Table entries give the minimum direct gap and mean nearest-neighbour distance for 16 crystals that contain hydrogen. These values come from PBEsol calculations carried out in ABINIT. The mean atomic mass requires no calculation of the crystal. It is fixed by the composition.

| crystal | minimum direct gap (eV) | mean nearest-neighbour distance (Å) | mean atomic mass (u) |
|---|---|---|---|
| LiAlH4 (P-43m) | 5.07 | 1.666 | 6 |
| LaYH6O6 (P-6) | 3.75 | 1.186 | 24 |
| AlH3 (Pnnm) | 3.15 | 1.713 | 8 |
| KPTeH2O3 (Cm) | 3.00 | 1.564 | 31 |
| KLiH2S2 (P-4m2) | 2.99 | 1.885 | 19 |
| YInH6O6 (P-6) | 2.99 | 1.165 | 22 |
| GaHO2 (P2_13) | 2.88 | 1.376 | 26 |
| LiH (P6_3/mmc) | 2.82 | 1.868 | 4 |
| Ca3PH3 (Pm-3m) | 2.70 | 2.678 | 22 |
| Mg3PH3 (Pm-3m) | 2.45 | 2.395 | 15 |
| Mg3AsH3 (Pm-3m) | 2.15 | 2.450 | 22 |
| InHF2 (P4/mmm) | 2.09 | 1.972 | 38 |
| CsH (rock salt) | 2.07 | 3.125 | 67 |
| CaGaGeH (P3m1) | 0.83 | 2.079 | 46 |
| SrGaSnH (P3m1) | 0.59 | 2.174 | 69 |
| SrGaGeH (P3m1) | 0.43 | 2.111 | 58 |

Crystals with a larger mean nearest-neighbour distance tend to have a smaller minimum direct gap. Ca3PH3 and CaGaGeH run against this tendency. Ca3PH3 has the larger mean nearest-neighbour distance (2.678 Å against 2.079 Å), yet its minimum direct gap is larger (2.70 eV against 0.83 eV).